The table below gives the minimum direct gap, mean nearest-neighbour distance and density of 12 crystals that contain iodine, which I calculated with PBE+D3(BJ) in VASP.

<table>
<tr><th>crystal</th><th>minimum direct gap (eV)</th><th>mean nearest-neighbour distance (Å)</th><th>density (g/cm³)</th></tr>
<tr><td>BaI2 (CdI2 type)</td><td>3.9</td><td>3.4403</td><td>4.3</td></tr>
<tr><td>MgPb3I8 (P2/m)</td><td>2.5</td><td>3.1023</td><td>5.8</td></tr>
<tr><td>PbI2 (P6_3mc)</td><td>2.2</td><td>3.2397</td><td>6.1</td></tr>
<tr><td>PbI2 (P3m1)</td><td>2.2</td><td>3.2397</td><td>6.1</td></tr>
<tr><td>AsI3 (P-31m)</td><td>2.0</td><td>2.8656</td><td>5.2</td></tr>
<tr><td>Au2IBr (I4_1md)</td><td>2.0</td><td>2.4752</td><td>8.1</td></tr>
<tr><td>InSbI6 (R3)</td><td>1.7</td><td>2.9553</td><td>5.3</td></tr>
<tr><td>AgI (P6_3mc)</td><td>1.4</td><td>2.8757</td><td>6.3</td></tr>
<tr><td>AgI (wurtzite)</td><td>1.4</td><td>2.8122</td><td>5.7</td></tr>
<tr><td>AgAuI2 (P3m1)</td><td>0.8</td><td>2.8606</td><td>7.6</td></tr>
<tr><td>HgICl (P-4m2)</td><td>0.7</td><td>2.6906</td><td>5.9</td></tr>
<tr><td>ScCuI3Br (Cm)</td><td>0.5</td><td>2.6862</td><td>5.1</td></tr>
</table>

The minimum direct gap is largest for BaI2 and smallest for ScCuI3Br. Crystals with a larger mean nearest-neighbour distance mostly have a larger minimum direct gap as well. The tendency does not hold for AgAuI2 and Au2IBr. Although AgAuI2 has the larger mean nearest-neighbour distance, 2.8606 Å compared with 2.4752 Å, its minimum direct gap of 0.8 eV is smaller than the 2.0 eV of Au2IBr.